## Band gaps for a set of crystals with the rutile structure that contain oxygen

Calculations with r2SCAN in the unnamed code provide the band gaps of the 8 crystals with the rutile structure that contain oxygen shown in the table below. The structures used here are those obtained from a previous relaxation with PBEsol. Of the quantities listed, only the mean atomic mass is independent of the calculations, since it is fixed by the formula.

| crystal | band gap (eV) | mean atomic mass (u) |
|---|---|---|
| SiO2 | 6.37 | 20.03 |
| HfO2 | 4.61 | 70.16 |
| GeO2 | 2.31 | 34.88 |
| SnO2 | 1.69 | 50.24 |
| MnO2 | 0.34 | 28.98 |
| PtO2 | 0.00 | 75.69 |
| MoO2 | 0.00 | 42.65 |
| VO2 | 0.00 | 27.65 |

A regular decrease in the band gap is seen when a single element is replaced by heavier members of its group: SiO2 6.37 eV, GeO2 2.31 eV, SnO2 1.69 eV. The table offers no clear connection between the band gap of a crystal and its mean atomic mass.